The table below collects the maximum shift of a host atom and defect formation energy of 13 point defects in crystals that contain gold, all of which were calculated at the PBE level with Quantum ESPRESSO.

\begin{tabular}{lrrrr}
\hline
crystal & crystal structure & defect & max. shift of a host atom (Å) & defect formation energy (eV) \\
\hline
KAuF4 & I4/mcm & Au-on-K antisite, cell of 24 atoms & 0.16 & 6.0 \\
LaAl3Au & I4mm & La interstitial, cell of 26 atoms & 0.81 & 5.0 \\
ScInAu2O4 & P-3m1 & O vacancy (next to 1 Au and 3 Sc), cell of 31 atoms & 0.92 & 3.4 \\
MgAu & CsCl type & Au-on-Mg antisite, cell of 32 atoms & 0.07 & 2.1 \\
ScAuGe & P6\_3mc & Ge-on-Au antisite, cell of 36 atoms & 0.20 & 1.9 \\
Na2AuAs & Cmcm & Na vacancy, cell of 31 atoms & 0.38 & 1.6 \\
AuPd3 & Cu3Au type & Au vacancy, cell of 31 atoms & 0.05 & 1.5 \\
Li2AuGe & F-43m & Li vacancy (next to 4 Au and 4 Li), cell of 31 atoms & 0.56 & 1.1 \\
LiZn2Au & Heusler & Au-on-Li antisite, cell of 32 atoms & 0.07 & 0.8 \\
AgAuTe4 & P2/c & Ag vacancy, cell of 23 atoms & 0.21 & 0.7 \\
Au5Sn & R32 & Au-on-Sn antisite, cell of 24 atoms & 0.04 & 0.1 \\
LaAuGe & P6\_3mc & N interstitial, cell of 25 atoms & 0.48 & -0.5 \\
YAuO2 & P6\_3/mmc & Y-on-Au antisite, −1.5\% biaxial strain in the (0001) plane, cell of 32 atoms & 0.18 & -2.5 \\
\hline
\end{tabular}

Of the crystals in the table, the O vacancy in ScInAu2O4 has the largest maximum shift of a host atom, at 0.92 Å, while the Au-on-Sn antisite in Au5Sn has the smallest, at 0.04 Å. The maximum shifts of a host atom do not follow the defect formation energies in any recognisable way across these crystals.